For 10 crystals of space group P-42m, the formation energies were calculated with r2SCAN. The calculations were done in VASP. The table shows the results. The mean atomic mass depends only on the chemical formula. It is therefore not a calculated property.

| crystal | formation energy (eV/atom) | mean atomic mass (u) |
|---|---|---|
| Zr3HfO8 | -3.8016 | 48 |
| ZrHf2SiO8 | -3.6338 | 50 |
| HfTi3O8 | -3.4035 | 38 |
| Al2GaInN4 | -0.9738 | 37 |
| Al4SbAs2P | -0.5212 | 51 |
| Ga4SbAs2P | -0.3734 | 73 |
| In4SbAs2P | -0.3190 | 95 |
| In4SbAsP2 | -0.3050 | 90 |
| Ga2In2Sb3P | -0.2263 | 96 |
| Mg3Sb2As2P2 | -0.1786 | 59 |

When the mean atomic mass is higher, the formation energy is usually higher too. The trend does not hold for In4SbAs2P and Mg3Sb2As2P2. In4SbAs2P has a mean atomic mass of 95 u, while Mg3Sb2As2P2 has 59 u. However, In4SbAs2P has a formation energy of -0.3190 eV/atom, which is lower than the -0.1786 eV/atom of Mg3Sb2As2P2.

Zr3HfO8 and Al2GaInN4 also do not follow the tendency. Of the two, Zr3HfO8 has the higher mean atomic mass, 48 u compared with 37 u. Its formation energy, however, is lower. It is -3.8016 eV/atom for Zr3HfO8 and -0.9738 eV/atom for Al2GaInN4. The 3 crystals that contain oxygen have a mean formation energy of -3.6130 eV/atom. The other crystals have a mean formation energy of -0.4139 eV/atom. Mg3Sb2As2P2 has a formation energy of -0.1786 eV/atom. This is the highest formation energy in the table. Zr3HfO8 has the lowest formation energy, at -3.8016 eV/atom.